### A table of bulk modulus and elastic constant C44 for crystals that contain iron

Here we have 12 crystals that contain iron, and for each one the table lists the bulk modulus and elastic constant C44, all calculated with MACE-MPA-0 in MACE.

| crystal | bulk modulus (GPa) | C44 (GPa) |
|---|---|---|
| FeNiSi2O6 (R-3) | 111 | 22.1 |
| FeNi2Pd (R3m) | 184 | 74.7 |
| Fe3Co2Pd7 (P-4m2) | 176 | 108.5 |
| Fe2Co2Au3Pt (P4mm) | 141 | 49.5 |
| FeMo (CsCl type) | 195 | 94.3 |
| LaAl2FeO6 (P4/mmm) | 180 | 14.8 |
| MnFe2 (CdI2 type) | 114 | 67.6 |
| CrFe2CoNi8 (P4/mmm) | 204 | 133.8 |
| Fe6CoNi (P4/mmm) | 196 | 123.7 |
| Zr2FeCuO6 (R3) | 152 | 41.6 |
| AlFeNiRu (F-43m) | 197 | 115.4 |
| MnFePt6 (P4/mmm) | 238 | 110.2 |

If we look down the bulk modulus column, MnFePt6 has the highest bulk modulus, 238 GPa, while FeNiSi2O6 has the lowest bulk modulus, 111 GPa. There's a trend here: go to a higher bulk modulus and the elastic constant C44 tends to be higher too. Not every pair fits. With 180 GPa, LaAl2FeO6 has a higher bulk modulus than MnFe2 (114 GPa), and still its elastic constant C44 of 14.8 GPa is lower than that of MnFe2, 67.6 GPa. The 3 crystals that contain oxygen have a mean bulk modulus of 148 GPa, and the rest a mean of 183 GPa.